### Crystals that contain aluminium compared by density, refractive index and static permittivity

Here we compare 9 crystals that contain aluminium by their density, refractive index and static permittivity. All values come from calculations with PBEsol in VASP.

\begin{tabular}{lrrrr}
\hline
crystal & structure & density (g/cm³) & long-wavelength refractive index & static relative permittivity \\
\hline
AlGa2InO6 & R3 & 6.215 & 2.06 & 13.96 \\
ZnAlGaO4 & Imma & 5.394 & 1.95 & 10.02 \\
ScAlGa2O6 & R-3 & 4.971 & 2.03 & 16.59 \\
Al3InN4 & P-43m & 4.512 & 2.31 & 9.44 \\
Al2GaN3 & P6\_3mc & 4.260 & 2.22 & 9.17 \\
Al5InN6 & R3 & 4.125 & 2.24 & 9.28 \\
Al2Se2S & Imm2 & 3.425 & 2.41 & 8.72 \\
Al3InP4 & Amm2 & 3.072 & 2.98 & 11.26 \\
AlH3 & R-3c & 1.562 & 2.25 & 12.55 \\
\hline
\end{tabular}

Of all entries, AlGa2InO6 has the highest density, at 6.215 g/cm³, and AlH3 the lowest density, at 1.562 g/cm³. When we move to crystals whose density is higher, the refractive index mostly becomes lower. The tendency does not hold for Al3InN4 and Al5InN6. Although Al3InN4 has a higher density (4.512 g/cm³ against 4.125 g/cm³), its refractive index is higher than that of Al5InN6 (2.31 against 2.24).